## Results for crystals of space group Fm-3m: Debye temperature and elastic constant C12

For 16 crystals of space group Fm-3m, the Debye temperature and elastic constant C12 were calculated with MACE-MPA-0+D3(BJ), using MACE, and are summarised in the table.

```
crystal    elastic Debye temperature (K)  C12 (GPa)
BaCaTi2O6                          678.5     115.55
BaSrTi2O6                          644.5     112.72
Ba2TiSiO6                          643.4     143.20
SrTi2SnO6                          624.0     122.72
BaSrZr2O6                          538.7      80.66
BaTi2PbO6                          536.7     119.97
BaSrHf2O6                          490.6      85.19
Sr2YFeO6                           480.3      75.84
Sr2ZrPdO6                          477.7      76.99
Sr2LuFeO6                          458.3      76.31
Ba2GdSbO6                          433.2      61.83
Sr2SnPbO6                          428.9      69.75
HfTiPb2O6                          392.1     112.77
Ba2BiSbO6                          375.8      69.58
TiSnPb2O6                          284.2     112.06
Cs2TeI6                            105.6      10.38
```

- Values of the elastic constant C12 range from 10.38 GPa for Cs2TeI6 to 143.20 GPa for Ba2TiSiO6.
- A higher elastic constant C12 mostly goes with a higher Debye temperature.
- The tendency does not hold for HfTiPb2O6 compared with Sr2YFeO6. With elastic constant C12 values of 112.77 GPa and 75.84 GPa, their Debye temperatures are 392.1 K and 480.3 K, so the Debye temperature of HfTiPb2O6 is lower.